# Calculated mean nearest-neighbour distance and band gap of films that contain niobium

This table contains the mean nearest-neighbour distance and band gap of 13 films that contain niobium. All values were obtained from calculations with r2SCAN+D3(BJ)-ATM in the unnamed plane-wave code.

```
crystal	crystal structure	film	mean nearest-neighbour distance (Å)	band gap (eV)
NbVO5(010)	Cm	9.2 Å	1.7345	2.1
TaNbO5(010)	P2_1/m	5.7 Å	1.8582	2.9
NbGaO4(001)	P2/c	9.9 Å	1.8832	3.1
YNbO4(010)	C2/c	5.5 Å	1.9073	4.6
NaNbO3(10-11)	–	9 Å, O at the surface	1.9521	4.3
Sc2TaNbO8(010)	Cmmm	6.9 Å	1.9586	3.5
Na2Nb2SO5(10-11)	–	9 Å, S at the surface	2.0129	3.2
Na2Nb2SeO5(10-11)	–	9 Å, Se at the surface	2.0287	2.8
HfTaNbC3(110)	I4mm	9.0 Å	2.1601	0.0
NbS(10-10)	NiAs type	14.1 Å	2.4591	0.0
Nb2Se3(010)	P2_1/m	3.4 Å	2.5162	0.2
Nb2AsP(010)	Imm2	15.3 Å	2.5308	0.0
Ta5Nb(100)	P2/m	11.3 Å	2.7194	0.0
```

The largest mean nearest-neighbour distance in the table belongs to Ta5Nb(100), at 2.7194 Å, while the smallest is that of NbVO5(010), at 1.7345 Å. In most cases, a larger mean nearest-neighbour distance is accompanied by a smaller band gap.

The tendency does not hold for Sc2TaNbO8(010) and NbVO5(010). The mean nearest-neighbour distance is 1.9586 Å for Sc2TaNbO8(010) and 1.7345 Å for NbVO5(010), but the band gap of Sc2TaNbO8(010), 3.5 eV, is larger than the 2.1 eV of NbVO5(010). The same irregularity appears for NaNbO3(10-11) relative to TaNbO5(010). Here NaNbO3(10-11) has the larger mean nearest-neighbour distance of the two, with 1.9521 Å against 1.8582 Å, and yet its band gap is larger, amounting to 4.3 eV as against 2.9 eV for TaNbO5(010).